**Table of computed net spin moment per atom and volume per atom for crystals of space group C2**

For 9 crystals of space group C2, the net spin moment per atom and volume per atom given here were obtained from calculations with PBE+U, performed in VASP 6.6.1. Of the quantities listed, the mean atomic mass alone is taken from the formula and not from the calculations.

| crystal | net moment per atom (μB) | mean atomic mass (u) | volume per atom (Å³) |
|---|---|---|---|
| CsFeGe3O8 | 0.00 | 41 | 18.0 |
| Cs2Fe4GeO9 | 0.00 | 44 | 21.0 |
| SrAlFeO4 | 0.00 | 33 | 14.9 |
| SrV3B4O12 | 0.05 | 24 | 10.6 |
| Li6TiV2F18 | 0.07 | 20 | 11.4 |
| Ba3Cr2Si4O14 | 0.26 | 37 | 13.7 |
| Li5V2Fe5O12 | 0.38 | 25 | 9.6 |
| Ta2Zn2Fe2O9 | 0.53 | 50 | 11.6 |
| Li5Fe5Co2O12 | 1.29 | 26 | 9.4 |

The 3 crystals that contain lithium have a mean net spin moment per atom of 0.58 μB, while the remaining crystals have a mean of 0.14 μB. The volume per atom and the net spin moment per atom vary largely in opposite directions: a larger volume per atom usually coincides with a smaller net spin moment per atom. A counterexample is provided by Ba3Cr2Si4O14 and SrV3B4O12. With a volume per atom of 13.7 Å³, Ba3Cr2Si4O14 exceeds the 10.6 Å³ of SrV3B4O12 in this respect, yet its net spin moment per atom is larger: 0.26 μB, as opposed to 0.05 μB for SrV3B4O12.